Comparison of shear modulus, volume per atom and formation energy across crystals of space group Cm

The table below lists the shear modulus, volume per atom and formation energy of 12 crystals of space group Cm, as calculated with MACE-MPA-0 in MACE.

```
crystal,shear modulus (GPa),volume per atom (Å³),formation energy (eV/atom)
Ta2Nb2AsP3,117.80,15.967,-0.836
YSc2In2N5,105.74,12.767,-1.000
Al3Cu4AgPt2,39.76,15.090,-0.353
AlGa4BAs6,33.23,22.064,-0.216
MgZn2CuO4,32.86,12.249,-1.590
Al2Ga2SbAs2P,31.87,24.204,-0.345
In4SbAsP2,21.08,29.505,-0.177
La4Te3SO4,20.27,22.514,-2.557
CdCu2SnSe3S,18.32,24.404,-0.391
Mg5HgSe5S,16.38,27.156,-1.102
Mg3Hg3Se4S2,15.25,27.761,-0.745
AlGa2InBi3As,14.97,31.870,-0.027
```

If the crystals are compared pairwise, the one with the larger volume per atom mostly has the lower shear modulus. The trend does not hold for Ta2Nb2AsP3 and MgZn2CuO4: although Ta2Nb2AsP3 has the larger volume per atom of the two (15.967 Å³ against 12.249 Å³), its shear modulus of 117.80 GPa is higher than the 32.86 GPa of MgZn2CuO4.

At one end of the range lies AlGa2InBi3As, whose volume per atom of 31.870 Å³ is the largest in the table. At the other end lies MgZn2CuO4, with 12.249 Å³. The table may be divided into the 3 crystals that contain copper and the others. The mean volume per atom is 17.248 Å³ in the first group and 23.756 Å³ in the second.